The values of change in volume per atom and maximum atomic spin moment shown here for 8 point defects in crystals that contain titanium were obtained from calculations with r2SCAN, run in the unnamed plane-wave code.

```
crystal	crystal structure	defect	change in volume (%)	max. spin moment of an atom (μB)
ZrTiO4	Pmc2_1	N-doped, cell of 24 atoms	0.634	0.599
SrTiO3	cubic perovskite	Ca-doped, cell of 40 atoms	4.265	0.131
TiNbCN	P-6m2	11.1% Mn	0.168	3.555
CaTiO3	Pnma	V-doped, cell of 40 atoms	-0.341	0.797
Sr3Ti2O7	I4/mmm	In-doped, cell of 48 atoms	2.171	0.112
CaTiGeO5	C2/c	Ta-doped, cell of 32 atoms	1.429	0.368
TiO2	Pbcn	25% Ga	0.753	0.415
Ti4Bi2O11	C2/m	Ge-doped, cell of 51 atoms	0.185	0.163
```

In maximum atomic spin moment, the table spans from In-doped Sr3Ti2O7, at 0.112 μB, up to TiNbCN with 11.1% Mn, at 3.555 μB. In most pairs of crystals, the one with the larger change in volume per atom has the smaller maximum atomic spin moment. The tendency does not hold for TiO2 with 25% Ga and Ge-doped Ti4Bi2O11. Although the change in volume per atom of TiO2 with 25% Ga is larger (0.753 % compared with 0.185 %), its maximum atomic spin moment of 0.415 μB is larger than the 0.163 μB of Ge-doped Ti4Bi2O11.